### Minimum direct gaps for a set of crystals of three elements

For 11 crystals of three elements, the minimum direct gaps given here were calculated with revTPSS, using VASP. The crystal structures had been relaxed with PBE before these calculations were performed. No calculation enters the mean atomic mass, which is determined by the formula of each crystal.

```
crystal           minimum direct gap (eV)  mean atomic mass (u)
Pb5Te4S (I4/mmm)                     0.53                   158
BaLiBi (P-62m)                       0.51                   118
Cs3GaP2 (C2/c)                       1.46                    88
LuScO3 (R-3c)                        3.45                    54
InFeO3 (R-3)                         1.12                    44
GeSnO4 (Cmmm)                        0.76                    43
Mn2CdO4 (Fddd)                       1.07                    41
ScGaN2 (Pmmn)                        1.54                    36
Al2InN3 (P-3m1)                      2.68                    35
MgZnO2 (P3m1)                        1.66                    30
SiGeO4 (I-4m2)                       3.98                    27
```

Of all entries, the minimum direct gap is largest for SiGeO4 and smallest for BaLiBi, the values being 3.98 eV and 0.51 eV respectively. The minimum direct gap and the mean atomic mass tend to move in opposite directions: where the minimum direct gap is larger, the mean atomic mass is mostly lower. The tendency does not hold for Cs3GaP2 and GeSnO4. With a minimum direct gap of 1.46 eV, Cs3GaP2 exceeds GeSnO4 (0.76 eV) in this respect, but its mean atomic mass of 88 u is higher than that of GeSnO4, which is 43 u. LuScO3 is a further exception when compared with Mn2CdO4. Its minimum direct gap is larger (3.45 eV, compared with 1.07 eV for Mn2CdO4), whereas its mean atomic mass is higher (54 u, compared with 41 u).